## Calculated values of elastic constant C13 and elastic constant C33 for crystals that contain gallium

This table holds calculated values, not measured ones: the elastic constant C13 and elastic constant C33 of 16 crystals that contain gallium, obtained with AM05 in SIESTA.

```
crystal,structure,C13 (GPa),C33 (GPa)
GaBN2,P-4m2,172,497.62
ScGaN2,R-3m,99,420.64
GaBP2,P-4m2,70,224.77
Sc2GaInO6,R-3,71,195.43
YGaN2,P-4m2,113,164.86
GaAlAs2,R3m,34,140.65
GaAlSb2,R3m,26,104.23
Ga2SbP,P-4m2,42,100.76
GaIn2Sb3,P3m1,23,85.38
GaAlSb2,P-4m2,37,81.82
Rb2GaInSe4,I-42m,7,73.54
Ga2CdO4,I-4,62,62.59
AlGaIn2Sb4,P-42m,28,61.96
Ga2CdS4,I-4,31,54.18
GaCuBTe4,I-4,26,52.35
Mg2GaAgTe4,I-42m,33,49.51
```

Crystals with a higher elastic constant C13 mostly have a higher elastic constant C33 as well. Ga2CdO4 and GaAlSb2 (R3m) go against this: with 62 GPa against 26 GPa, Ga2CdO4 has the higher elastic constant C13, while its elastic constant C33 (62.59 GPa) is lower than that of GaAlSb2 (R3m) (104.23 GPa). If I take the 3 crystals that contain nitrogen, their elastic constants C13 average 128 GPa. For the rest of the table the average is 38 GPa.